Maximum gap near the Fermi level and change in volume per atom of point defects in crystals that contain gallium

The table lists the maximum gap near the Fermi level and change in volume per atom of 14 point defects in crystals that contain gallium, calculated with PBEsol in Quantum ESPRESSO.

| crystal | crystal structure | defect | max. gap near the Fermi level (eV) | change in volume (%) |
|---|---|---|---|---|
| GaAlN2 | P3m1 | Sc-doped, cell of 32 atoms | 2.66 | 2.02 |
| Al2GaN3 | I4/mmm | O-doped, cell of 30 atoms | 2.50 | 1.88 |
| AlGaO3 | Cm | 16.7% Sn | 2.47 | 4.06 |
| ScAl2Ga3N6 | Cm | 8.33% C | 1.77 | 1.03 |
| ScGaN2 | R-3m | Cd-doped, cell of 28 atoms | 1.77 | 1.27 |
| AlGa5P6 | P3m1 | In-doped, cell of 36 atoms | 1.31 | 1.31 |
| CrGaO3 | R3c | 12.5% Ge | 1.31 | 0.75 |
| GaInO3 | P6_3/mmc | 5.56% F | 1.30 | 2.08 |
| Al3Ga3As4P2 | P3m1 | Sn-doped, cell of 36 atoms | 0.81 | 1.77 |
| Sc4Ga2InN7 | I4mm | 14.3% O | 0.58 | 1.03 |
| InGaZnO4 | R3m | Pb-doped, cell of 28 atoms | 0.53 | 4.79 |
| YGaN2 | P-4m2 | Ca-doped, cell of 32 atoms | 0.51 | −0.14 |
| Ga3InN4 | Pmn2_1 | 16.7% Sn | 0.39 | 5.41 |
| AlGa2N3 | Immm | 16.7% C | 0.30 | 2.22 |

The values show no clear connection between change in volume per atom and maximum gap near the Fermi level. Of the crystals in the table, 4 contain indium. Their mean change in volume per atom is 3.33 %, while that of the others is 1.62 %. Ga3InN4 with 16.7% Sn has the largest change in volume per atom (5.41 %) and Ca-doped YGaN2 the smallest (−0.14 %).